### Films that contain germanium: electron affinity, ionisation energy and minimum direct gap

I ran HSEsol calculations in VASP for 10 films that contain germanium, and the table collects the resulting electron affinity, ionisation energy and minimum direct gap. The structures themselves come from an earlier relaxation with PBE.

| crystal | crystal structure | film | electron affinity (eV) | ionisation energy (eV) | minimum direct gap (eV) |
|---|---|---|---|---|---|
| Ge6P2N4O3(110) | – | 9 Å, P at the surface | 4.9 | 6.12 | 1.2 |
| GeO2(0001) | P3_121 | 9.6 Å | 4.6 | 9.66 | 5.1 |
| GeSe2(110) | I-42d | 12.9 Å | 4.5 | 6.86 | 2.3 |
| GeTe(11-20) | R3m | 6.3 Å | 4.4 | 5.35 | 1.1 |
| Ge2SnTeSe2(11-20) | P3m1 | 6.2 Å | 4.2 | 5.22 | 1.3 |
| SiGeO4(001) | P2_1/c | 7.1 Å | 3.7 | 8.54 | 4.9 |
| ZrGeO4(100) | I-4m2 | 5.8 Å | 3.5 | 7.61 | 4.2 |
| SiGe(11-20) | P-3m1 | 9.9 Å, H-capped | 3.3 | 5.00 | 2.0 |
| Si2Ge(11-20) | P3m1 | 7.9 Å, H-capped | 3.3 | 5.12 | 1.8 |
| Si5Ge(11-20) | P3m1 | 5.9 Å, H-capped | 3.2 | 5.27 | 2.1 |

The largest minimum direct gap in the table belongs to GeO2(0001), at 5.1 eV, and the smallest to GeTe(11-20), at 1.1 eV. The ionisation energy and the minimum direct gap largely move in step: the higher the one, the larger the other, as a rule. GeTe(11-20) and SiGe(11-20) break the pattern. With 5.35 eV, GeTe(11-20) has the higher ionisation energy (against 5.00 eV for SiGe(11-20)), while its minimum direct gap of 1.1 eV is smaller than the 2.0 eV of SiGe(11-20). Averaging the minimum direct gap gives 3.9 eV for the 4 crystals that contain oxygen and 1.8 eV for all the others.